## Surface energy, work function and mean nearest-neighbour distance computed for films that contain tellurium

We collect here the surface energy, work function and mean nearest-neighbour distance of 10 films that contain tellurium. Each value was computed with PBEsol using VASP.

| crystal | crystal structure | film | surface energy (J/m²) | work function (eV) | mean nearest-neighbour distance (Å) |
|---|---|---|---|---|---|
| Na2LiTe3(100) | Cmcm | 21.1 Å | 0.30 | 3.7 | 3.03 |
| InTe(101) | I4/mcm | 10.8 Å | 0.42 | 4.3 | 2.88 |
| BiSbTe(11-20) | P3m1 | 8.8 Å | 0.44 | 4.1 | 2.90 |
| MnTe(11-20) | NiAs type | 8.3 Å | 0.62 | 4.5 | 2.70 |
| CuTe(110) | rock salt | 3.8 Å | 0.64 | 5.0 | 2.54 |
| LaTe(110) | rock salt | 9.0 Å | 0.82 | 2.9 | 3.13 |
| PdPtTe4(010) | C2/m | 8.1 Å | 0.82 | 4.8 | 2.62 |
| IrTe2(010) | C2/m | 4.0 Å | 0.88 | 4.4 | 2.51 |
| PtTe(11-20) | R-3m | 4.0 Å | 1.00 | 4.5 | 2.48 |
| ZrSiTe(100) | P4/nmm | 9.2 Å | 1.61 | 4.4 | 2.72 |

CuTe(110) shows the largest work function in the table, with 5.0 eV. LaTe(110) lies at the other end, with 2.9 eV. Where the work function is larger, the mean nearest-neighbour distance is usually smaller. MnTe(11-20) runs against this tendency when compared with IrTe2(010). Its work function is larger, with 4.5 eV as opposed to 4.4 eV. Its mean nearest-neighbour distance, however, is larger, with 2.70 Å as opposed to 2.51 Å.